Calculated defect formation energy and maximum gap near the Fermi level of point defects in crystals that contain tellurium

With Quantum ESPRESSO 7.5, the defect formation energy and maximum gap near the Fermi level were computed at the PBEsol level for 9 point defects in crystals that contain tellurium, which are collected in the following table.

```
crystal,crystal structure,defect,defect formation energy (eV),max. gap near the Fermi level (eV)
Mg3ZnTe2S2,Cmm2,"S interstitial, cell of 33 atoms",0.116,1.7
SnPb4Te5,C2/m,"Sn-on-Pb antisite (site 1 of 2), cell of 30 atoms",0.199,0.3
Zn2TeSe,R3m,"Te-on-Se antisite, cell of 28 atoms",0.469,0.7
BiSbTe2Se,Cm,"Te vacancy (site 3 of 4), cell of 29 atoms",1.378,0.2
Sb2TeSeS,–,"Te vacancy (6-fold site), sheet, cell of 19 atoms",1.454,0.4
GeTe,R3m,"Ge-on-Te antisite, +1% biaxial strain in the (0001) plane, cell of 32 atoms",1.617,0.2
CdTe,zinc blende,"Te vacancy, cell of 31 atoms",2.526,1.1
ZnCd2Te2Se,P3m1,"Te vacancy (next to 1 Cd and 3 Zn), cell of 23 atoms",2.809,0.8
Mo3Te2S4,–,"S vacancy (site 3 of 4), sheet, cell of 26 atoms",3.261,0.6
```

When the crystals are ordered by maximum gap near the Fermi level, the values of the defect formation energy show no clear trend. The average maximum gap near the Fermi level differs between the 3 crystals that contain zinc (1.1 eV) and the rest of the table (0.5 eV). All defects are treated as neutral. Their energies refer to atoms exchanged with the pure elements.